The table lists the maximum atomic spin moment and maximum gap near the Fermi level of 9 point defects in crystals that contain oxygen. All values were calculated with HSE03 in the unnamed code. The calculations used structures relaxed earlier with r2SCAN.

```
crystal,crystal structure,defect,max. spin moment of an atom (μB),max. gap near the Fermi level (eV)
GeSnO4,Cmmm,"V-doped, cell of 24 atoms",0.81,2.97
ZrTiO4,C2/m,"Nb-doped, cell of 36 atoms",0.43,4.06
MoPbO4,I4_1/a,"O vacancy, cell of 23 atoms",0.74,1.44
Zn2SiO4,I-42d,"Zn vacancy, cell of 27 atoms",0.28,3.98
Mg2Al3GaO8,R-3m,"Al vacancy, cell of 27 atoms",0.47,3.75
HfO2,Pca2_1,"Hf vacancy, cell of 23 atoms",0.86,3.31
GaBO3,R-3c,"Ge-doped, cell of 40 atoms",0.13,3.65
Zn3CdO4,P3m1,"Cd vacancy (site 2 of 2), cell of 47 atoms",0.49,0.89
La2Ti2O7,Fd-3m,"Nb-doped, cell of 44 atoms",0.62,3.50
```

The maximum gap near the Fermi level and the maximum atomic spin moment tend to move in opposite directions. This holds for most entries. The Hf vacancy in HfO2 and the Cd vacancy in Zn3CdO4 go against this tendency. The Hf vacancy in HfO2 has the larger maximum gap near the Fermi level, 3.31 eV against 0.89 eV. Yet its maximum atomic spin moment is larger, 0.86 μB against 0.49 μB. The largest maximum gap near the Fermi level in the table belongs to Nb-doped ZrTiO4, with 4.06 eV. The smallest belongs to the Cd vacancy in Zn3CdO4, with 0.89 eV.